For 9 films with (001) faces that contain sulfur, the surface energy and work function were calculated with PBEsol, using GPAW 26.7.0, and the results are collected in the following table.

```
crystal	crystal structure	film	surface energy (J/m²)	work function (eV)
NiS2(001)	Pa-3	5.5 Å	0.347	5.1
NiSeS(001)	P2_1/c	11.4 Å	0.359	4.9
PtS2(001)	Pnnm	5.5 Å	0.483	5.1
CoS2(001)	Pa-3	10.8 Å	0.528	4.8
Cd3Se2S(001)	Immm	17.7 Å	0.551	5.0
PdSeS(001)	P2_1/c	8.7 Å	0.605	4.8
NiSbS(001)	P2_13	8.8 Å	0.617	4.6
Pb3SeS2(001)	Immm	6.3 Å	0.668	4.2
PtSnS(001)	P2_13	12.2 Å	1.101	4.6
```

The table shows a broad inverse tendency: where the work function is larger, the surface energy is usually lower. PtS2(001) departs from this tendency. Its work function is larger than that of NiSeS(001) (5.1 eV against 4.9 eV), yet its surface energy is higher (0.483 J/m² against 0.359 J/m²).